### Crystals of the CsCl type: Debye temperature, elastic constant C11 and mean nearest-neighbour distance

The table below gives the Debye temperature, elastic constant C11 and mean nearest-neighbour distance of 11 crystals of the CsCl type, calculated with r2SCAN in VASP 6.6.1.

| crystal | elastic Debye temperature (K) | C11 (GPa) | mean nearest-neighbour distance (Å) |
|---|---|---|---|
| YCu | 294.6 | 121 | 3.004 |
| CsAu | 104.4 | 22 | 3.707 |
| CoSi | 539.8 | 312 | 2.393 |
| ZrRu | 399.1 | 365 | 2.824 |
| TiCo | 507.3 | 274 | 2.588 |
| TiCu | 375.1 | 172 | 2.655 |
| ScRh | 368.0 | 228 | 2.784 |
| RuSi | 528.7 | 549 | 2.526 |
| MgRh | 410.3 | 196 | 2.675 |
| InI | 114.0 | 34 | 3.651 |
| TiOs | 445.0 | 508 | 2.670 |

If we sort the table by mean nearest-neighbour distance, CsAu comes out on top with 3.707 Å and CoSi at the bottom with 2.393 Å. Here Debye temperature and mean nearest-neighbour distance tend to go in opposite directions: where the Debye temperature is higher, the mean nearest-neighbour distance is mostly smaller. MgRh and TiCu run against this: MgRh has the higher Debye temperature (410.3 K against 375.1 K), yet its mean nearest-neighbour distance is larger (2.675 Å against 2.655 Å).